### Net spin moment per atom and band gap on the k-point mesh of crystals of space group Cmm2 that contain oxygen

Using r2SCAN in VASP 6.6.1, we calculated the net spin moment per atom and band gap on the k-point mesh of 13 crystals of space group Cmm2 that contain oxygen, and the results are listed below. Structure relaxation was done separately, with PBE+U, ahead of the calculations reported here. Zero stands for any gap under 0.1 eV. Mean atomic mass needs no calculation of the crystal. It is fixed by the formula.

| crystal | mean atomic mass (u) | net moment per atom (μB) | gap on the k-point mesh (eV) |
|---|---|---|---|
| BaYFe3O7 | 42 | 0.417 | 2.0 |
| SrLaFe3O7 | 42 | 0.417 | 1.9 |
| TiV4Pb5O15 | 61 | 0.000 | 1.1 |
| SrYV3O7 | 37 | 0.000 | 0.6 |
| LaCr3CdO7 | 43 | 0.750 | 0.4 |
| NaV2CrO6 | 27 | 0.500 | 0.4 |
| Nb2VCoO8 | 35 | 0.000 | 0.3 |
| ZrCr4Pb5O15 | 63 | 0.001 | 0.2 |
| BaYCr3O7 | 41 | 0.750 | 0.2 |
| Ba3TiMn2O9 | 48 | 0.400 | 0.1 |
| Fe2CoMo3O12 | 36 | 0.166 | 0.0 |
| VFe2As3O12 | 32 | 0.110 | 0.0 |
| Ta2CoPb3O9 | 79 | 0.200 | 0.0 |

There is no obvious link between band gap on the k-point mesh and net spin moment per atom among these crystals. On average, the band gap on the k-point mesh is 1.0 eV for the 4 crystals that contain iron, and 0.4 eV for the others.